Lattice parameter a and Debye temperature across a set of crystals of the Cu3Au type

The table lists lattice parameter a and Debye temperature for 8 crystals of the Cu3Au type. All values were calculated with LDA in Quantum ESPRESSO.

```
crystal	a (Å)	elastic Debye temperature (K)
NiMo3	3.801	416
TiIr3	3.809	445
NbIr3	3.860	468
ScPd3	3.904	375
ScPt3	3.918	349
AgMo3	3.920	416
Mg3Sb	4.414	274
SrLa3	5.208	163
```

- As a rule, the lattice parameter a is smaller in crystals whose Debye temperature is higher.
- NbIr3 and NiMo3 are an example of an exception. Although the Debye temperature of NbIr3 is higher, at 468 K against 416 K, its lattice parameter a is larger, at 3.860 Å against 3.801 Å.
- Of all crystals in the table, NbIr3 has the highest Debye temperature, with 468 K. SrLa3 has the lowest, with 163 K.